The 10 crystals that contain aluminium considered here were each calculated with PBEsol, using FLEUR MaX-R8.1, and their effective electron mass and band gap are collected in the table. The geometries were taken from an earlier relaxation with r2SCAN.

```
crystal,structure,electron mass (mₑ),band gap (eV)
Mg2TaAlO6,Fm-3m,0.3,1.65
LaScAl2O6,P4/mmm,0.7,1.99
AlGaTe5,I-4,0.4,1.27
ScAlO3,C2/c,2.6,4.00
Al3GaSbAs3,R3m,0.1,0.53
AlCuSeS,Pmm2,0.2,1.00
Sc3AlInN5,Cmcm,0.3,0.43
LiAlC,half-Heusler,0.3,0.73
AlGa2As2P,P3m1,0.1,1.00
La2AlInO6,R-3,0.6,4.10
```

Averaged over the 3 crystals that contain scandium, the effective electron mass is 1.2 mₑ. The remaining crystals average 0.3 mₑ. A positive relation between effective electron mass and band gap is apparent. Crystals whose effective electron mass is larger generally have a larger band gap, though not in every case. Sc3AlInN5 and AlGa2As2P go against this tendency. Sc3AlInN5 has the larger effective electron mass of the two (0.3 mₑ against 0.1 mₑ). Yet its band gap is smaller: 0.43 eV against 1.00 eV.